For 8 crystals of space group I-42m that contain selenium, the table gives the lattice parameter a and band gap as calculated with PBE in SIESTA 5.4.2.

| crystal | a (Å) | band gap (eV) |
|---|---|---|
| ZnIn2Se4 | 5.89 | 0.82 |
| Cu2HgSnSe4 | 5.96 | 0.00 |
| Li3PSe4 | 5.98 | 1.85 |
| Zn4Te3Se | 6.12 | 1.08 |
| Mg4Te3Se | 6.41 | 2.26 |
| Cd4Te3Se | 6.53 | 0.59 |
| Zr3HfSe8 | 6.60 | 0.57 |
| Rb3NbSe4 | 7.35 | 2.04 |

In this table, band gap and lattice parameter a show no clear relation. At the top of the range for lattice parameter a stands Rb3NbSe4 with 7.35 Å. At the bottom stands ZnIn2Se4 with 5.89 Å.